**Bulk modulus, Young's modulus and longitudinal speed of sound for a set of crystals that contain molybdenum**

The table lists bulk modulus, Young's modulus and longitudinal speed of sound for 14 crystals that contain molybdenum. All values were calculated with EAM in LAMMPS.

| crystal | structure | bulk modulus (GPa) | Young's modulus (GPa) | longitudinal speed of sound (km/s) |
|---|---|---|---|---|
| TaWMo4 | Cmme | 262.03 | 305.6 | 5.7 |
| TiMo | CsCl type | 177.86 | 221.2 | 6.3 |
| TaW2Mo | Cmm2 | 268.07 | 314.5 | 5.1 |
| CoMo3 | Immm | 184.20 | 233.9 | 5.6 |
| Pd7PtMo4 | C2 | 144.40 | 70.6 | 3.9 |
| FeMo7 | Im-3m | 233.82 | 298.9 | 6.3 |
| Ta3WMo2 | Amm2 | 234.76 | 251.7 | 4.9 |
| W3Mo5 | P2/m | 300.48 | 353.1 | 6.0 |
| AgMo3 | Fm-3m | 209.91 | 236.3 | 5.7 |
| W3Mo5 | C2 | 285.44 | 354.3 | 5.9 |
| Pd3Pt5Mo4 | C2 | 190.50 | 94.4 | 4.0 |
| W4Mo3 | Fmmm | 294.65 | 368.6 | 5.6 |
| W3Mo5 | Cmm2 | 284.27 | 353.0 | 5.9 |
| Ta3W4Mo | Pm | 257.19 | 299.4 | 4.9 |

On the whole, Young's modulus follows bulk modulus: where the bulk modulus is higher, the Young's modulus tends to be higher. Compare Ta3WMo2 with FeMo7. Ta3WMo2 has the higher bulk modulus, 234.76 GPa against 233.82 GPa, and still its Young's modulus of 251.7 GPa is lower than the 298.9 GPa of FeMo7. The bulk modulus is highest for W3Mo5 (P2/m) and lowest for Pd7PtMo4, at 300.48 GPa and 144.40 GPa respectively.